Ionisation energy and band gap across films that contain silicon

Below are 17 films that contain silicon with their ionisation energy and band gap, calculated with HSE06@PBE using GPAW. The structures come from an earlier relaxation with PBE.

```
crystal        crystal structure              film  ionisation energy (eV)  band gap (eV)
Si3Ge(010)                  Imm2  19.3 Å, H-capped                    4.72          1.038
SiGe3(10-10)              P6_3mc  13.9 Å, H-capped                    4.70          1.223
Si2Ge(010)                  Imm2  17.7 Å, H-capped                    4.85          1.365
SiGe5(11-20)                P3m1   6.1 Å, H-capped                    5.04          1.893
SiGe(11-20)             wurtzite   9.9 Å, H-capped                    4.97          1.942
Si2Ge3Sn(100)             Pmn2_1   6.2 Å, H-capped                    5.10          2.106
Si5Sn(11-20)                P3m1   6.0 Å, H-capped                    5.24          2.108
Si5Ge(100)                 I-4m2   5.9 Å, H-capped                    5.21          2.201
SiC(110)             zinc blende  15.5 Å, H-capped                    5.65          2.613
MgSiN2(11-20)                R3m             6.2 Å                    5.89          2.942
BaSiN2(001)                 Cmce            11.5 Å                    3.97          2.951
HfSiO4(010)                 Cmmm             9.8 Å                    8.09          2.992
SnSiO4(110)             I4_1/amd             9.3 Å                    9.25          3.388
SiO2(0001)                P3_221             7.4 Å                    9.82          5.406
ZrSiO4(001)               I4_1/a             8.0 Å                    8.68          6.084
MgSiO3(100)                 C2/m            18.8 Å                    9.10          6.250
K2SiF6(110)                Fm-3m            11.7 Å                   10.13          8.854
```

- K2SiF6(110) has the largest band gap in the table, at 8.854 eV. Si3Ge(010) has the smallest band gap, at 1.038 eV.
- Ordering the crystals by rising ionisation energy puts them roughly in order of rising band gap too.
- SiGe5(11-20) and BaSiN2(001) run the other way. The ionisation energy of SiGe5(11-20), at 5.04 eV, is higher than the 3.97 eV of BaSiN2(001), yet the band gap of SiGe5(11-20) is smaller, at 1.893 eV against 2.951 eV.
- The 7 crystals that contain germanium have a mean band gap of 1.681 eV, the rest one of 4.359 eV.